Listed below are the gap between filled and empty levels and maximum atomic spin moment of 7 point defects in crystals that contain zinc. All values were calculated at the EV93 level, with VASP 6.6.1 used throughout. The calculations were based on structures relaxed in advance with r2SCAN.

```
crystal,crystal structure,defect,gap between filled and empty levels (eV),max. spin moment of an atom (μB)
TiZnO3,R-3,"Ag-doped, cell of 40 atoms",0.000,0.41
Cu2ZnSnS4,Pmn2_1,"Cl-doped, cell of 32 atoms",0.117,0.23
Zn3Al2Se6,R3,"Bi-doped, cell of 44 atoms",0.000,0.28
ZnTe,wurtzite,"P-doped, cell of 36 atoms",0.570,0.28
ZnS,wurtzite,"Pd-doped, cell of 36 atoms",0.154,0.94
ZnWO4,P2/c,"Ag-doped, cell of 24 atoms",0.000,0.44
ZnO,wurtzite,"Au-doped, cell of 36 atoms",0.156,0.32
```

Among the crystals listed, the maximum atomic spin moment is largest for Pd-doped ZnS, at 0.94 μB, and smallest for Cl-doped Cu2ZnSnS4, at 0.23 μB. For the crystals listed, the maximum atomic spin moment does not follow the gap between filled and empty levels in any evident way.